## Computed volume per atom and band gap on the k-point mesh across crystals of space group C2/m

For this table we calculated the volume per atom and band gap on the k-point mesh of 8 crystals of space group C2/m, using PBE+U as implemented in VASP. Zero stands for any gap under 0.1 eV. The mean atomic mass is not a calculated result. It follows directly from the formula.

| crystal | mean atomic mass (u) | volume per atom (Å³) | gap on the k-point mesh (eV) |
|---|---|---|---|
| V7HgO12 | 37.46 | 10.9 | 0.0 |
| V3MnFeO10 | 28.24 | 12.3 | 0.7 |
| Cr2NiAg3O6 | 48.52 | 12.4 | 0.0 |
| Cs2Mn6O13 | 38.26 | 13.3 | 0.0 |
| Ti2FeAgF11 | 31.23 | 13.9 | 1.5 |
| MnSnBiO5 | 57.83 | 15.3 | 0.7 |
| Cs2TiCo3F12 | 39.91 | 16.8 | 1.7 |
| RbK2FeO3 | 38.22 | 19.6 | 2.3 |

Averaged over the 3 crystals that contain iron, the band gap on the k-point mesh is 1.5 eV. For the remaining crystals it is 0.5 eV. Crystals with a larger volume per atom tend to have a larger band gap on the k-point mesh as well, though not in every case. The trend does not hold for Cs2Mn6O13 and V3MnFeO10. Cs2Mn6O13 has a larger volume per atom than V3MnFeO10 (13.3 Å³ and 12.3 Å³). Its band gap on the k-point mesh of 0.0 eV is still smaller than the 0.7 eV of V3MnFeO10. Not all of these crystals are necessarily makeable, and calculations like these cannot settle that. Some exist only on paper.